**The volume per atom and bulk modulus of crystals that contain gallium**

Calculations with MACE-MPA-0 in MACE supplied the volume per atom and bulk modulus for the 14 crystals that contain gallium listed here. The column for mean atomic mass stands apart from the others, since it is obtained from the formula alone.

| crystal | structure | mean atomic mass (u) | volume per atom (Å³) | bulk modulus (GPa) |
|---|---|---|---|---|
| Ga4BiSb3 | Pmm2 | 106.64 | 30.53 | 47.9 |
| Ga6Sb3As2P | P31m | 80.37 | 26.31 | 55.9 |
| GaIn3P4 | Amm2 | 67.26 | 25.28 | 69.3 |
| Ga3SbAsP | Imm2 | 72.80 | 24.56 | 60.5 |
| Al4Ga2SbAs4P | C222 | 58.32 | 23.87 | 72.7 |
| Ga8SbAsP6 | Cm | 58.77 | 22.18 | 73.7 |
| BaCaAl2Ga6 | C222 | 64.97 | 21.89 | 43.3 |
| Ga5InP6 | Cm | 54.11 | 21.84 | 78.0 |
| Zr4Al3Ga | Pmmm | 64.45 | 19.18 | 107.5 |
| AlGaS3 | R-3c | 38.58 | 18.71 | 72.3 |
| Ba6AlGaO10 | I-42m | 60.04 | 17.91 | 64.8 |
| ScAl2GaN4 | P-42m | 28.08 | 11.84 | 173.9 |
| Ga3RuC4 | Immm | 44.79 | 10.96 | 110.1 |
| Na2AlGaSi4O12 | C2 | 22.35 | 10.69 | 117.5 |

Where the bulk modulus is higher, the mean atomic mass is generally lower. The tendency does not hold everywhere. For Zr4Al3Ga, the bulk modulus is 107.5 GPa, above the 72.3 GPa of AlGaS3, but the mean atomic mass of Zr4Al3Ga, 64.45 u, is higher than that of AlGaS3, 38.58 u.

A calculation of this type cannot establish that a crystal can be made, and some of those considered here are so far known only from theory.